## Elastic constant C44, mean nearest-neighbour distance and shear modulus of crystals that contain ruthenium from calculation

For 20 crystals that contain ruthenium, the elastic constant C44, mean nearest-neighbour distance and shear modulus given in the table were obtained from MACE-MPA-0 calculations performed with MACE. Calculations of this kind do not show whether all of these crystals can be made, and some of them exist only on paper.

| crystal | structure | C44 (GPa) | mean nearest-neighbour distance (Å) | shear modulus (GPa) |
|---|---|---|---|---|
| La2AlRuO6 | Fm-3m | 44 | 2.07 | 60.40 |
| Na4RuO4 | I4/m | 22 | 2.09 | 25.01 |
| KLaTiRuO6 | P4/mmm | 72 | 2.13 | 73.36 |
| K2NbRuO6 | Fm-3m | 66 | 2.15 | 82.08 |
| Ba2TaRuO6 | P4/mmm | 79 | 2.18 | 71.40 |
| Ni3RuSi8 | R-3m | 40 | 2.36 | 35.67 |
| NiRu4Si10 | I4/m | 64 | 2.38 | 56.72 |
| ZnRuAs2 | R3m | 9 | 2.40 | 7.16 |
| RuSi | CsCl type | 90 | 2.54 | 119.16 |
| Al2CuRu | P4mm | 86 | 2.57 | 83.45 |
| TiCo3Ru3Mo | P4mm | 135 | 2.57 | 99.96 |
| Al5CoRu4 | P4/mmm | 117 | 2.58 | 118.32 |
| Co2Ru4WMo | P-6m2 | 94 | 2.60 | 107.69 |
| RuGe | CsCl type | 64 | 2.62 | 84.57 |
| CoRuMo2 | P4/mmm | 119 | 2.66 | 97.66 |
| TiRuTe | half-Heusler | 52 | 2.67 | 50.42 |
| Ru6WMo | P-6m2 | 138 | 2.70 | 161.83 |
| Ti2Al5Ru | P4/mmm | 65 | 2.70 | 53.57 |
| LaZnRu2 | P6_3/mmc | 24 | 2.76 | 13.93 |
| Ta3AlRu2 | P4/mmm | 81 | 2.76 | 77.21 |

The elastic constant C44 is highest for Ru6WMo (138 GPa) and lowest for ZnRuAs2 (9 GPa). The elastic constant C44 and the shear modulus tend to increase together, so that crystals whose elastic constant C44 is higher mostly show a higher shear modulus. For Ba2TaRuO6 and RuGe the tendency does not hold. With 79 GPa, the elastic constant C44 of Ba2TaRuO6 is higher than the 64 GPa of RuGe, yet its shear modulus, 71.40 GPa, is lower than 84.57 GPa. Another case of this kind is TiCo3Ru3Mo, whose elastic constant C44 of 135 GPa exceeds the 90 GPa of RuSi, yet whose shear modulus of 99.96 GPa is lower than the corresponding 119.16 GPa. For the 4 crystals that contain molybdenum, the mean elastic constant C44 amounts to 122 GPa, whereas the other crystals have a mean of 61 GPa.